**Calculated density and volume per atom of crystals that contain manganese**

Below we give the density and volume per atom for 7 crystals that contain manganese, as calculated with BLYP+D4 in VASP. Unlike the other columns, the mean atomic mass is not a calculated result. It follows from the formula alone.

\begin{tabular}{lrrrr}
\hline
crystal & structure & density (g/cm³) & mean atomic mass (u) & volume per atom (Å³) \\
\hline
MnO2 & P-3m1 & 4.61 & 29.0 & 10.44 \\
MnO & rock salt & 5.56 & 35.5 & 10.60 \\
MnCrAs & P4/nmm & 7.90 & 60.6 & 12.74 \\
MnPt & P4/mmm & 13.73 & 125.0 & 15.12 \\
MnS & rock salt & 4.71 & 43.5 & 15.32 \\
MnAs & NiAs type & 6.92 & 64.9 & 15.59 \\
MnSb & NiAs type & 7.45 & 88.3 & 19.70 \\
\hline
\end{tabular}

MnSb has the largest volume per atom in the table (19.70 Å³), and MnO2 has the smallest volume per atom (10.44 Å³). The volume per atom and the mean atomic mass follow a common trend: where the volume per atom is larger, the mean atomic mass is usually higher too. One exception is MnAs: its volume per atom is larger than that of MnPt (15.59 Å³ against 15.12 Å³), yet its mean atomic mass is lower (64.9 u against 125.0 u).